We ran HSE06@PBE calculations in GPAW 26.7.0 for 15 films with (10-10) faces that contain nitrogen and report their electron affinity and band gap in the following table. All structures were first relaxed with PBEsol and then used as they were.

```
crystal            crystal structure                     film  electron affinity (eV)  band gap (eV)
InN(10-10)                         –  12 Å, In at the surface                     5.1           0.70
GaIn3N4(10-10)                     –  12 Å, Ga at the surface                     5.2           0.89
AlIn3N4(10-10)                     –  12 Å, Al at the surface                     4.8           1.13
Ga2InN3(10-10)                     –   8 Å, In at the surface                     4.3           1.28
AlIn5N6(10-10)                  P31m                   15.6 Å                     4.7           1.35
Al2InN3(10-10)                     –   8 Å, In at the surface                     4.0           1.57
Ga4InN5(10-10)                     –  14 Å, In at the surface                     4.0           1.58
Li3N(10-10)                   P6/mmm                    9.4 Å                     1.8           1.86
Al3GaIn2N6(10-10)                  –   9 Å, In at the surface                     3.8           2.09
AlGa3In2N6(10-10)               P31m                    9.9 Å                     3.9           2.37
Ga5InN6(10-10)                  P31m                    9.7 Å                     4.1           2.64
GaN(10-10)                  wurtzite                   13.8 Å                     3.7           2.88
AlN(10-10)                  wurtzite                   10.8 Å                     2.6           3.93
Al5GaN6(10-10)                     –   9 Å, Al at the surface                     2.7           4.11
BN(10-10)                   wurtzite                    8.8 Å                     2.0           5.22
```

At the top of the range in band gap sits BN(10-10) with 5.22 eV, and at the bottom InN(10-10) with 0.70 eV. In most cases, the crystal with the larger electron affinity has the smaller band gap.

Against the tendency, the band gap of GaN(10-10) is larger than that of Li3N(10-10) (2.88 eV against 1.86 eV), even though GaN(10-10) has the larger electron affinity (3.7 eV against 1.8 eV). Likewise, Ga5InN6(10-10) has a larger electron affinity than Al3GaIn2N6(10-10), at 4.1 eV compared with 3.8 eV, and still its band gap is larger, with 2.64 eV for Ga5InN6(10-10) against 2.09 eV for Al3GaIn2N6(10-10). The 10 crystals that contain indium have a mean band gap of 1.56 eV, the others one of 3.60 eV.